PBEsol calculations in the unnamed code give the density, Fermi velocity and lattice parameter a shown below for 8 crystals of the Cu3Au type. Only the mean atomic mass is not a calculated quantity, as it is set by the formula.

```
crystal  mean atomic mass (u)  density (g/cm³)  mean Fermi velocity (×10⁵ m/s)   a (Å)
TiCo3                      56              8.4                           2.267  3.5459
InNi3                      73              9.7                           2.306  3.6826
Ca3Pb                      82              4.4                           2.458  4.9925
Zr3Si                      75              6.5                           3.566  4.2568
Mg3Mn                      32              2.8                           4.674  4.2488
In3Rh                     112              9.6                           4.909  4.2660
LaSn3                     124              7.8                           6.225  4.7317
In3Ni                     101              8.6                           8.578  4.2760
```

The lattice parameter a spans from 3.5459 Å for TiCo3 to 4.9925 Å for Ca3Pb. Crystals whose mean atomic mass is higher tend to have a larger lattice parameter a as well. One case against the tendency is In3Rh versus Ca3Pb: mean atomic mass 112 u against 82 u, but lattice parameter a 4.2660 Å against 4.9925 Å, so the lattice parameter a of In3Rh is smaller.